### Computed effective electron mass and band gap for a set of crystals that contain zinc

We report the effective electron mass and band gap of 14 crystals that contain zinc, calculated at the r2SCAN level with VASP 6.6.1.

| crystal | structure | electron mass (mₑ) | band gap (eV) |
|---|---|---|---|
| ZnCd8Hg3Se10S2 | P1 | 0.1 | 0.66 |
| Zn2Cd3HgSe6 | Cm | 0.1 | 0.79 |
| Zn5HgTe6 | Cm | 0.1 | 1.30 |
| ZnCd3Te4 | Pm | 0.1 | 1.22 |
| ZnCd5Se5S | Cm | 0.1 | 1.14 |
| ZnCdSe2 | P-4m2 | 0.1 | 1.29 |
| MgZn2Hg2S5 | Imm2 | 0.2 | 1.45 |
| Zn2AlCuTe4 | Ama2 | 0.2 | 1.06 |
| MgZn3S4 | Pm | 0.2 | 2.96 |
| CaZn3O4 | Cm | 0.3 | 1.79 |
| MgZn3O4 | Pmc2_1 | 0.3 | 1.77 |
| RbZn2BH2O3 | R32 | 0.7 | 4.70 |
| ZnCN2 | I-42d | 0.8 | 3.88 |
| CsZnAs3O6 | R3 | 0.9 | 3.40 |

In broad terms, the effective electron mass tends to be larger where the band gap is larger. Zn5HgTe6 and Zn2AlCuTe4 run counter to this tendency. The band gap of Zn5HgTe6 (1.30 eV) exceeds that of Zn2AlCuTe4 (1.06 eV), whereas the effective electron mass of Zn5HgTe6 (0.1 mₑ) is smaller than that of Zn2AlCuTe4 (0.2 mₑ). Another deviation concerns MgZn3S4 and MgZn3O4. Although the band gap of MgZn3S4 is larger (2.96 eV versus 1.77 eV), its effective electron mass is smaller (0.2 mₑ versus 0.3 mₑ). RbZn2BH2O3 shows the largest band gap of the set (4.70 eV). At the other end lies ZnCd8Hg3Se10S2, with 0.66 eV.